**Crystals of two elements, calculated volume per atom and minimum direct gap**

The 8 crystals of two elements in the table come with their volume per atom and minimum direct gap. These are PBEsol results from Quantum ESPRESSO.

| crystal | structure | volume per atom (Å³) | minimum direct gap (eV) |
|---|---|---|---|
| CO2 | P3_221 | 7.163 | 6.32 |
| SiO2 | R32 | 16.139 | 5.65 |
| BeH2 | rutile | 5.552 | 4.30 |
| Bi2O3 | Fdd2 | 16.359 | 1.84 |
| MoN2 | P-6m2 | 9.323 | 1.33 |
| SnO2 | Pbca | 12.738 | 1.21 |
| AlSb | P4_2/mnm | 30.673 | 0.97 |
| Ca3Sb2 | P-3m1 | 31.833 | 0.94 |

The volume per atom ranges from 5.552 Å³ for BeH2 to 31.833 Å³ for Ca3Sb2. On the whole, the minimum direct gap is smaller in crystals whose volume per atom is larger. SiO2 and MoN2 go against this tendency. SiO2 has the larger volume per atom (16.139 Å³ against 9.323 Å³), but its minimum direct gap is larger (5.65 eV against 1.33 eV). The volume per atom of SiO2 (16.139 Å³) is close to that of Bi2O3 (16.359 Å³). The minimum direct gap, however, is 5.65 eV for SiO2 and 1.84 eV for Bi2O3.